**Calculated values of mean nearest-neighbour distance and transverse speed of sound: crystals of space group Pm-3m**

Listed here are 15 crystals of space group Pm-3m together with their mean nearest-neighbour distance and transverse speed of sound, as calculated in Quantum ESPRESSO at the PBEsol level. The mean atomic mass column is derived from the formula, not from the calculations.

```
crystal,mean nearest-neighbour distance (Å),transverse speed of sound (km/s),mean atomic mass (u)
GaCd3N,2.46,1.329,84.19
NaAg3Cl4,2.74,1.476,61.05
Pb4Te3S,3.16,1.842,155.46
KNa3Br4,3.06,1.850,53.46
Rb3KF4,2.77,2.047,46.44
K3TeF,2.82,2.218,52.78
Y4Se3S,2.82,2.542,78.07
K3NaH4,2.71,2.891,18.04
Fe3RhN,2.05,3.438,56.89
Sc4As3P,2.69,3.567,54.45
Cr3GaO,2.05,4.069,48.34
Ca3SiN,2.57,4.071,32.47
Sc4SeN3,2.37,5.022,37.60
Ti3AlC,2.24,5.050,36.52
ZrTi3N4,2.16,5.556,36.36
```

Where the mean atomic mass is higher, the transverse speed of sound is usually lower, although the relation is not strict. Fe3RhN and Rb3KF4 run against this trend. The mean atomic mass of Fe3RhN is higher (56.89 u versus 46.44 u), while its transverse speed of sound is higher (3.438 km/s versus 2.047 km/s).

Likewise, Sc4SeN3 has a higher mean atomic mass than K3NaH4 (37.60 u and 18.04 u respectively), although its transverse speed of sound, 5.022 km/s, is higher than the 2.891 km/s found for K3NaH4. Crystals that contain sodium, of which there are 3, have a mean transverse speed of sound of 2.072 km/s. The rest average 3.396 km/s. KNa3Br4 and Sc4As3P are well matched in mean atomic mass (53.46 u, 54.45 u) yet far apart in transverse speed of sound (1.850 km/s, 3.567 km/s).